**Crystals that contain sulfur and their density, mean nearest-neighbour distance and minimum direct gap**

The calculations cover 11 crystals that contain sulfur. They were run with optB88-vdW in SIESTA. The table collects the resulting density, mean nearest-neighbour distance and minimum direct gap.

```
crystal  structure  density (g/cm³)  mean nearest-neighbour distance (Å)  minimum direct gap (eV)
Cd6Se5S         R3            5.251                                 2.63                     0.62
SnS2         Fd-3m            4.117                                 2.63                     1.00
SiS2            Cc            2.211                                 2.17                     2.53
CaSO4         Cmcm            2.935                                 1.65                     6.29
SnSeS         P2/m            5.047                                 2.70                     0.53
CdZnS2       P-3m1            4.576                                 2.46                     1.23
KS           P-62m            1.952                                 2.70                     1.66
ZrSeS         C2/m            4.571                                 2.61                     0.68
SiS2          Ibam            2.115                                 2.18                     2.73
GaS          P-6m2            3.793                                 2.38                     1.32
NbS2Cl2       C2/m            3.477                                 2.36                     1.25
```

A larger minimum direct gap usually means a smaller mean nearest-neighbour distance in this table. The link is a tendency, not an exact one. One exception is KS against ZrSeS. KS has the larger minimum direct gap (1.66 eV against 0.68 eV). Yet its mean nearest-neighbour distance is larger: 2.70 Å against 2.61 Å.